Calculated surface energy and mean nearest-neighbour distance for films with (110) faces

This table holds calculated values of surface energy and mean nearest-neighbour distance for 12 films with (110) faces. The calculations used MEAM and were run in LAMMPS 22 Jul 2025.

| crystal | crystal structure | film | surface energy (J/m²) | mean nearest-neighbour distance (Å) |
|---|---|---|---|---|
| Mo(110) | bcc | 11.2 Å | 2.8 | 2.725 |
| W(110) | bcc | 11.2 Å | 3.4 | 2.696 |
| Pd(110) | fcc | 8.4 Å | 1.7 | 2.663 |
| FePd(110) | P4/mmm | 11.5 Å | 2.1 | 2.631 |
| AlPt(110) | CsCl type | 10.8 Å | 1.8 | 2.621 |
| CoPt(110) | P4/mmm | 11.4 Å | 2.4 | 2.616 |
| Co3Pd2(110) | I4/mmm | 7.4 Å | 2.1 | 2.482 |
| NiCu(110) | C2/m | 9.5 Å | 1.8 | 2.459 |
| Ni(110) | fcc | 7.3 Å | 2.0 | 2.437 |
| Al3CoNi2(110) | P4/mmm | 8.0 Å | 1.5 | 2.436 |
| MnCoNi2(110) | F-43m | 4.0 Å | 1.6 | 2.403 |
| AlPd(110) | P2_13 | 3.4 Å | 1.2 | 2.329 |

The surface energy spans from 1.2 J/m² for AlPd(110) to 3.4 J/m² for W(110). Crystals with a higher surface energy mostly have a larger mean nearest-neighbour distance as well.

Compare Co3Pd2(110) and Pd(110): the surface energy is 2.1 J/m² for Co3Pd2(110) and 1.7 J/m² for Pd(110), while the mean nearest-neighbour distance is 2.482 Å and 2.663 Å. Against the tendency, the mean nearest-neighbour distance of Co3Pd2(110) is smaller. The 3 crystals that contain aluminium have a mean surface energy of 1.5 J/m², the others one of 2.2 J/m².